I used CP2K with optB88-vdW to calculate the band gap and volume per atom of 11 crystals that contain bromine, and the table lists the results. The mean atomic mass follows directly from the formula and does not depend on the calculations.

```
crystal      structure  band gap (eV)  mean atomic mass (u)  volume per atom (Å³)
TlBr         rock salt            2.2                 142.1                  38.1
AuBr          I4_1/amd            1.7                 138.4                  29.0
CsPbI2Br          Pmmm            2.3                 134.8                  46.5
Cs3BrCl2         P-3m1            4.9                  91.6                  37.2
Cs2SnBr5Cl        I4mm            0.9                  91.1                  35.1
HfBrN             Pmmn            2.3                  90.8                  21.1
RbBr         rock salt            4.2                  82.7                  40.9
WMoBr4O4            Pm            0.7                  66.3                  25.2
CoSBr             Pmmn            0.0                  57.0                  20.1
TiBr2F2           Cmmm            0.4                  49.1                  24.6
Ti3Br4Cl2F6       C2/m            0.6                  43.2                  24.0
```

At 4.9 eV, the band gap of Cs3BrCl2 is the largest in the set. The smallest band gap belongs to CoSBr, with 0.0 eV. As a tendency, the volume per atom and the band gap rise together: the crystals whose volume per atom is larger are mostly those whose band gap is larger. Compared with HfBrN, Cs2SnBr5Cl has a larger volume per atom, 35.1 Å³ against 21.1 Å³. Its band gap, however, is smaller: 0.9 eV for Cs2SnBr5Cl and 2.3 eV for HfBrN.